Using VASP 6.6.1, the density of states near the Fermi level and work function of 8 films with (001) faces were calculated with PBEsol. The results are tabulated below.

```
crystal         crystal structure                    film  DOS within 0.2 eV of the Fermi level (states/eV per atom)  work function (eV)
W2Mo(001)                  I4/mmm                   9.5 Å                                                        1.0                 4.2
VNi2(001)                    Immm                   3.8 Å                                                        2.0                 5.1
TiCu2(001)                      –  9 Å, Cu at the surface                                                        0.7                 4.6
Ta2NbGe6(001)                C222                  13.5 Å                                                        0.6                 4.4
Ni3Sn2Bi2(001)               C2/m                  10.4 Å                                                        0.6                 4.2
Cr2WB3(001)                     –   9 Å, W at the surface                                                        0.8                 4.5
Ru(001)                       fcc                   9.4 Å                                                        1.5                 5.0
NiPd3(001)                   C2/c                   4.4 Å                                                        1.6                 5.3
```

In general, the density of states near the Fermi level is higher where the work function is larger. Not all crystals follow this pattern. For TiCu2(001), the work function is 4.6 eV and thus larger than the 4.2 eV of W2Mo(001), while the density of states near the Fermi level of TiCu2(001) (0.7 states/eV per atom) is lower than that of W2Mo(001) (1.0 states/eV per atom).